# Results for crystals that contain gallium: Poisson's ratio, elastic constant C11 and elastic constant C13

Computed values of the Poisson's ratio, elastic constant C11 and elastic constant C13 are given for 10 crystals that contain gallium. We used PET-MAD-S 1.6 within UPET.

| crystal | structure | Poisson's ratio | C11 (GPa) | C13 (GPa) |
|---|---|---|---|---|
| Ga2Pt6Ge | P-6 | 0.4370 | 204 | 159 |
| ScGaAs2 | R-3m | 0.3772 | 135 | 60 |
| GaInS3 | R-3 | 0.3589 | 141 | 54 |
| YGaN2 | R-3m | 0.3529 | 327 | 94 |
| LuAlGa2S6 | R3 | 0.3410 | 140 | 56 |
| Ga3In2AuSb6 | P3m1 | 0.3271 | 77 | 32 |
| Ga2InN3 | P3m1 | 0.2898 | 296 | 87 |
| GaIn2P3 | P3m1 | 0.2780 | 121 | 36 |
| Al2GaAs3 | P3m1 | 0.2522 | 128 | 32 |
| Y3GaCdS7 | P6_3 | 0.2503 | 96 | 39 |

Crystals with a higher elastic constant C13 tend to have a higher elastic constant C11. The trend is not strict. An exception appears for ScGaAs2 and GaInS3. Their elastic constants C13 are 60 GPa and 54 GPa, so the elastic constant C13 of ScGaAs2 is higher. Their elastic constants C11 are 135 GPa and 141 GPa, so the elastic constant C11 of ScGaAs2 is lower.